For 12 crystals that contain scandium we have calculated the band gap, density and volume per atom with LAK, using VASP, and the results are collected in the following table.

| crystal | band gap (eV) | density (g/cm³) | volume per atom (Å³) |
|---|---|---|---|
| Ba3Sc2O5F2 (I4/mmm) | 4.19 | 5.25 | 16.33 |
| ScTaO4 (P2_1) | 3.83 | 7.17 | 11.19 |
| KScTi2O6 (Amm2) | 2.84 | 3.79 | 12.10 |
| ScIr (CsCl type) | 0.00 | 11.52 | 17.09 |
| YSc2N3 (I4/mmm) | 0.63 | 4.73 | 12.91 |
| KScTi2O6 (Pmm2) | 3.45 | 3.60 | 12.73 |
| Sc2SnPbO6 (Pmm2) | 1.44 | 5.13 | 16.58 |
| Li2ScRhO4 (P-3m1) | 1.65 | 3.77 | 12.42 |
| ScAlN2 (P-6m2) | 2.48 | 3.47 | 11.97 |
| Sc3TlB (Pm-3m) | 0.00 | 5.49 | 21.16 |
| ScAs (rock salt) | 0.00 | 4.70 | 21.17 |
| ScGa2N3 (Immm) | 2.32 | 6.04 | 10.38 |

Compare Ba3Sc2O5F2 and Sc2SnPbO6, whose volume per atom values, 16.33 Å³ and 16.58 Å³, nearly coincide. The band gap is 4.19 eV for Ba3Sc2O5F2 and 1.44 eV for Sc2SnPbO6, a clear difference. Crystals with a larger volume per atom tend to have a smaller band gap, though the rule is not without exceptions. Exceptions exist, and Ba3Sc2O5F2 and ScGa2N3 provide one. Although Ba3Sc2O5F2 has the larger volume per atom of the two, 16.33 Å³ against 10.38 Å³, its band gap of 4.19 eV is larger than that of ScGa2N3, 2.32 eV. Among the 6 crystals that contain oxygen, the mean band gap is 2.90 eV. The remaining crystals have a mean of 0.91 eV.